## Table of Debye temperature, Young's modulus and mean nearest-neighbour distance for elemental crystals

The table lists the Debye temperature, Young's modulus and mean nearest-neighbour distance of 8 elemental crystals, calculated with revPBE in SIESTA.

\begin{tabular}{lrrr}
\hline
crystal & elastic Debye temperature (K) & Young's modulus (GPa) & mean nearest-neighbour distance (Å) \\
\hline
Mg (hcp) & 395.04 & 50.8 & 3.189 \\
Au (fcc) & 143.23 & 63.2 & 2.975 \\
Al (hcp) & 391.79 & 65.4 & 2.836 \\
Pt (fcc) & 208.51 & 138.6 & 2.816 \\
W (bcc) & 365.86 & 377.6 & 2.771 \\
Mo (bcc) & 458.45 & 311.5 & 2.748 \\
V (bcc) & 349.83 & 106.4 & 2.616 \\
Ni (fcc) & 441.70 & 197.4 & 2.507 \\
\hline
\end{tabular}

As a rule, where the mean nearest-neighbour distance is larger, the Young's modulus is lower. One exception is W. Its mean nearest-neighbour distance is larger than that of V, 2.771 Å against 2.616 Å, but its Young's modulus is higher, 377.6 GPa against 106.4 GPa. The mean Young's modulus is 265.2 GPa among the 3 crystals that have the bcc structure and 103.1 GPa among the rest.